### Results for crystals that contain selenium: elastic constant C33 and Young's modulus

This table collects calculated elastic constant C33 and Young's modulus for 9 crystals that contain selenium. The calculations used r2SCAN+D4 and were carried out in the unnamed plane-wave code.

```
crystal             C33 (GPa)  Young's modulus (GPa)
CdSe (P4/nmm)              23                     35
BiSbSe3 (R3m)              33                     50
Ga2TeSe (P-6m2)            29                     43
Al2SeS (P-6m2)             31                     47
ZnSe (P4/nmm)              19                     42
InCuSe2 (P6_3/mmc)        194                     26
Ga3InSe2S2 (P3m1)          33                     47
Bi2Te2Se (R-3m)            29                     43
In2SeS (P-6m2)             30                     38
```

No consistent trend links the elastic constant C33 to the Young's modulus across these crystals.